We calculated the density, band gap and density of states near the Fermi level of 8 crystals that contain magnesium with AM05, using SIESTA 5.4.2. The results are collected in the table.

| crystal | structure | density (g/cm³) | band gap (eV) | DOS within 0.2 eV of the Fermi level (states/eV per atom) |
|---|---|---|---|---|
| La6MgInC2 | P4/mmm | 5.8 | 0.000 | 1.101 |
| MgZr2As3Cl | P4/mmm | 5.1 | 0.000 | 0.340 |
| Mg2ZnTe3 | P-3m1 | 5.5 | 0.000 | 0.218 |
| MgZn2Hg2O5 | C2/m | 9.1 | 0.000 | 0.075 |
| MgAg | R-3m | 6.0 | 0.000 | 0.307 |
| Mg3Ag2P2S | P4/mmm | 4.4 | 0.000 | 0.363 |
| Mg2Cd2TeS3 | Pmmm | 4.9 | 0.000 | 0.082 |
| Na2Mg3P2S | P4/mmm | 2.3 | 0.000 | 0.195 |

Sorting the crystals by density of states near the Fermi level does not bring the density into any recognisable order. The highest density in the table belongs to MgZn2Hg2O5, at 9.1 g/cm³. The lowest belongs to Na2Mg3P2S, at 2.3 g/cm³. If we separate the 3 crystals that contain sulfur from the rest, their mean density is 3.9 g/cm³, against 6.3 g/cm³ for the rest. With AM05, calculated band gaps usually come out smaller than the measured values. It should be remembered that not all of these crystals need be makeable. The calculations do not decide this, and some exist only on paper.